Minimum direct gap, energy above the bulk and layer spacing across sheets that contain iodine

This entry collects the minimum direct gap, energy above the bulk and layer spacing of 9 sheets that contain iodine. All values come from PBE+D3(BJ) calculations run in GPAW.

| crystal | form | minimum direct gap (eV) | energy above the bulk (J/m²) | layer spacing (Å) |
|---|---|---|---|---|
| Tl2Pt4Bi3I3 | 2 layers | 0.749 | 0.590 | 5.91 |
| MgIBr | 3 layers | 3.319 | 0.220 | 6.54 |
| Be2PI | 2 layers | 1.589 | 0.455 | 6.61 |
| AsI3 | 4 layers | 2.046 | 0.219 | 6.84 |
| SbI3 | 3 layers | 2.061 | 0.223 | 6.85 |
| BiTeI | 4 layers | 0.557 | 0.347 | 6.87 |
| PbI2 | 3 layers | 2.323 | 0.205 | 6.99 |
| AuI | 2 layers | 1.755 | 0.334 | 7.00 |
| Ga2Te2ICl | 2 layers | 1.669 | 0.237 | 7.29 |

- The highest energy above the bulk in the set belongs to Tl2Pt4Bi3I3 (0.590 J/m²), and the lowest belongs to PbI2 (0.205 J/m²).
- There is a broad tendency for the energy above the bulk to move opposite to the minimum direct gap, so that a larger minimum direct gap mostly comes with a lower energy above the bulk.
- Not every pair follows it, however. For Tl2Pt4Bi3I3 the minimum direct gap is 0.749 eV and for BiTeI it is 0.557 eV, so Tl2Pt4Bi3I3 has the larger minimum direct gap, but its energy above the bulk of 0.590 J/m² is higher than the 0.347 J/m² found for BiTeI.